## Table of band gaps for crystals of two elements

We calculate the band gaps of 8 crystals of two elements. We use G0W0@PBE and run the calculations in VASP. The table below shows the results. PBE provides the relaxed structures. The calculations here start from them. The mean atomic mass is not a calculated result. It follows from the formula alone.

```
crystal	band gap (eV)	mean atomic mass (u)
TlBr (CsCl type)	3.1	142.14
NaO (Immm)	5.0	19.49
BaS2 (C2/c)	3.2	67.15
SiO2 (P3_121)	8.7	20.03
ZrO2 (P2_1/c)	5.1	41.07
Al2Os (I4/mmm)	0.8	81.40
FeSe2 (Pnnm)	0.6	71.26
GeO2 (Pbcn)	3.2	34.88
```

Crystals with a higher mean atomic mass mostly have a smaller band gap. An exception is TlBr against FeSe2: TlBr has the higher mean atomic mass of the two (142.14 u against 71.26 u), yet its band gap of 3.1 eV is larger than that of FeSe2 (0.6 eV). Group the crystals. Those that contain oxygen (4 of them) average 5.5 eV in band gap. The remaining ones average 1.9 eV. At the top of the band gap scale stands SiO2, with 8.7 eV. At the bottom stands FeSe2, with 0.6 eV.